## Table of distance to the site's neighbours, maximum atomic spin moment and change in volume per atom: iron-doped crystals that contain oxygen

For 10 iron-doped crystals that contain oxygen we have calculated the distance to the site's neighbours, maximum atomic spin moment and change in volume per atom with PBEsol, and the runs were done in Quantum ESPRESSO. The results are tabulated below.

```
crystal     crystal structure                                                             defect  mean distance to neighbours (Å)  max. spin moment of an atom (μB)  change in volume (%)
RhIrO4                   Cmmm                                         Fe-doped, cell of 24 atoms                            1.901                              0.95                  −2.0
Ba2HfTiO6               Fm-3m                                         Fe-doped, cell of 40 atoms                            1.936                              1.62                  −1.3
ZrTi2Pb3O9                 Pm                                         Fe-doped, cell of 30 atoms                            1.951                              2.77                  −1.0
CrO2                 P4_2/mnm                                         Fe-doped, cell of 24 atoms                            1.879                              1.68                  −0.9
MnMoO4                   P2/c                                         Fe-doped, cell of 24 atoms                            2.043                              3.70                  −0.8
MgMnO2                   C2/m                                         Fe-doped, cell of 32 atoms                            2.169                              4.03                  −0.7
TiMnO3                    R3c                                         Fe-doped, cell of 40 atoms                            2.081                              3.74                  −0.6
BaTiO3                   Pmm2  Fe-doped, −3% biaxial strain in the (100) plane, cell of 40 atoms                            1.965                              2.83                   0.5
LaNbSi2O8               I-4m2                                         Fe-doped, cell of 48 atoms                            1.727                              1.44                   0.7
ScNbSi2O8               I-4m2                                         Fe-doped, cell of 36 atoms                            1.737                              2.62                   1.5
```

Where the distance to the site's neighbours is larger, the maximum atomic spin moment is mostly larger as well, though not in every case. It does not hold for Fe-doped RhIrO4 against Fe-doped ScNbSi2O8: distance to the site's neighbours 1.901 Å against 1.737 Å, but maximum atomic spin moment 0.95 μB against 2.62 μB, so the maximum atomic spin moment of Fe-doped RhIrO4 is smaller. For maximum atomic spin moment, the extremes are Fe-doped MgMnO2 at 4.03 μB and Fe-doped RhIrO4 at 0.95 μB, the former being the largest and the latter the smallest in the set. Of the crystals listed, 3 contain manganese. Their mean maximum atomic spin moment is 3.82 μB, whilst the others come to 1.99 μB.